## Films with (010) faces: ionisation energy and band gap

Each of the 14 films with (010) faces below appears with its ionisation energy and band gap. The values come from calculations with r2SCAN+rVV10 in the unnamed plane-wave code.

```
crystal	crystal structure	film	ionisation energy (eV)	band gap (eV)
PbO2(010)	Pbcn	14.8 Å	7.6	0.4
HfO2(010)	Pnma	8.2 Å	7.3	4.3
NbVO5(010)	Cm	5.5 Å	6.9	2.1
TaVO5(010)	P2_1/m	9.3 Å	6.7	1.5
SiGeN2O(010)	Cm	4.5 Å	6.5	1.2
LiInSe2(010)	Pna2_1	4.3 Å	6.4	2.7
InAgS2(010)	Pna2_1	8.2 Å	6.1	1.6
Nb2O5(010)	Pmmn	6.4 Å	6.1	2.3
ZnSnAsP(010)	Cc	12.2 Å	5.2	0.7
MgVO3(010)	Cmcm	20.3 Å	5.2	1.5
MgZnO2(010)	Pmc2_1	22.4 Å	5.2	2.1
Pb3SeS2(010)	Immm	6.0 Å	4.6	1.9
ScIn2Cu3O6(010)	C2/m	9.8 Å	4.4	0.8
YSc2In2N5(010)	Imm2	4.6 Å	4.0	1.3
```

We find no clear connection between the ionisation energy and the band gap among these crystals. HfO2(010) has the largest band gap in the table, 4.3 eV, and PbO2(010) the smallest, 0.4 eV.